In the table, 8 oxygen vacancies appear with their gap between filled and empty levels, defect formation energy and maximum atomic spin moment. Each value was calculated with PBEsol in Quantum ESPRESSO 7.5.

| crystal | crystal structure | defect | gap between filled and empty levels (eV) | defect formation energy (eV) | max. spin moment of an atom (μB) |
|---|---|---|---|---|---|
| Li2MnSiO4 | I-42m | O vacancy (site 2 of 2), cell of 31 atoms | 1.494 | 5.67 | 3.89 |
| MnAlInO4 | Imma | O vacancy (next to 2 Al, 1 In and 1 Mn), cell of 27 atoms | 1.116 | 4.69 | 3.87 |
| V2MnO6 | C2/m | O vacancy (site 3 of 3), cell of 26 atoms | 0.501 | 4.14 | 3.63 |
| Cr2CoO4 | spinel | O vacancy, cell of 27 atoms | 0.000 | 5.02 | 2.31 |
| V2CoO6 | C2/m | O vacancy (site 2 of 3), cell of 26 atoms | 0.000 | 3.96 | 2.14 |
| V2CrAuO7 | C2 | O vacancy (next to 1 Au, 1 Cr and 1 V), cell of 32 atoms | 0.531 | 3.10 | 2.14 |
| NaVO2 | R-3m | O vacancy, +1.5% biaxial strain in the (001) plane, cell of 35 atoms | 0.000 | 5.37 | 1.51 |
| Sr2LaRuO6 | R-3 | O vacancy, cell of 29 atoms | 0.000 | 3.39 | 1.12 |

In this set, the maximum atomic spin moment ranged from 1.12 μB for the O vacancy in Sr2LaRuO6 to 3.89 μB for the O vacancy in Li2MnSiO4. As a rule, though not without exceptions, the crystals with the larger gap between filled and empty levels were also those with the larger maximum atomic spin moment. One exception was the O vacancy in V2CrAuO7. Its gap between filled and empty levels of 0.531 eV was larger than the 0.000 eV of the O vacancy in Cr2CoO4, but its maximum atomic spin moment of 2.14 μB was smaller than the 2.31 μB of the O vacancy in Cr2CoO4. We split the table into the 3 crystals that contain manganese and the others. The mean maximum atomic spin moment was 3.80 μB for the first group and 1.84 μB for the second. All defects were taken as neutral. Their energies referred to atoms exchanged with the pure elements.